Here we have 13 elemental crystals, and for each one the table lists the volume per atom and Drude plasma energy, which we calculated with optB88-vdW in SIESTA.

| crystal | structure | volume per atom (Å³) | Drude plasma energy (eV) |
|---|---|---|---|
| Na | bcc | 35.64 | 6.27 |
| Cd | hcp | 21.91 | 8.59 |
| Li | bcc | 19.76 | 6.78 |
| Ta | bcc | 18.14 | 8.97 |
| Pt | hcp | 15.92 | 7.82 |
| Mo | bcc | 15.87 | 8.72 |
| Pt | fcc | 15.78 | 8.36 |
| Re | fcc | 15.03 | 9.65 |
| Ir | hcp | 14.76 | 9.16 |
| Ir | fcc | 14.67 | 10.47 |
| Zn | hcp | 14.05 | 9.09 |
| Ru | hcp | 13.95 | 8.64 |
| Cu | fcc | 11.70 | 9.23 |

There's a tendency here in the other direction. Where the Drude plasma energy is higher, the volume per atom is usually smaller. Against the trend, Re has a higher Drude plasma energy than Ru, 9.65 eV against 8.64 eV, and a volume per atom that is larger, 15.03 Å³ against 13.95 Å³. There is another exception in Ta and Pt (fcc). Of the two, Ta has the higher Drude plasma energy, 8.97 eV against 8.36 eV, yet its volume per atom is larger than that of Pt (fcc): 18.14 Å³ compared with 15.78 Å³. Take the 4 crystals that have the bcc structure. Their mean volume per atom is 22.35 Å³. For the remaining crystals it's 15.31 Å³. For volume per atom, the two ends are Na at 35.64 Å³ and Cu at 11.70 Å³.